### Formation energy and volume per atom, crystals that contain lithium

Formation energy and volume per atom were calculated for 16 crystals that contain lithium with MS2 in VASP and are collected below.

| crystal | formation energy (eV/atom) | volume per atom (Å³) |
|---|---|---|
| Li2MoGeO6 (R-3) | -2.0114 | 9.523 |
| Li2TaAsO6 (P4/m) | -2.0916 | 10.200 |
| Li2TaNbO6 (P4/m) | -2.6647 | 11.284 |
| LiTa2AgO6 (R3) | -2.4200 | 11.497 |
| KLiNb2O6 (R32) | -2.6261 | 11.960 |
| KLiNb2O6 (R3) | -2.6645 | 12.689 |
| LiIn2Ru (Heusler) | -0.1976 | 16.600 |
| Li2MgHg (Heusler) | -0.2973 | 17.297 |
| Li6MgCl8 (Fm-3m) | -1.9408 | 17.710 |
| Li2MgCd (Heusler) | -0.1658 | 18.121 |
| Li2MgIn (Heusler) | -0.2466 | 18.387 |
| Li2PbBiN (P4mm) | -0.0128 | 18.846 |
| Li2MgPb (Heusler) | -0.2750 | 19.349 |
| Li2PbBiP (P4mm) | -0.1525 | 23.954 |
| CaLi2 (I4/mmm) | 0.0057 | 27.261 |
| Li6MgI8 (Fm-3m) | -1.3333 | 28.290 |

- Of all entries, CaLi2 has the highest formation energy and Li2TaNbO6 the lowest (0.0057 eV/atom and -2.6647 eV/atom).
- Where the formation energy is higher, the volume per atom is mostly larger too.
- Li2MgCd and Li6MgI8 go against the trend. Formation energy: -0.1658 eV/atom and -1.3333 eV/atom. Volume per atom: 18.121 Å³ and 28.290 Å³, so the volume per atom of Li2MgCd is smaller.
- Crystals that contain oxygen: 6, mean formation energy -2.4131 eV/atom. All others: mean -0.4616 eV/atom.

Caveat: some of these crystals exist only on paper, and calculations of this kind do not show which of them can be made.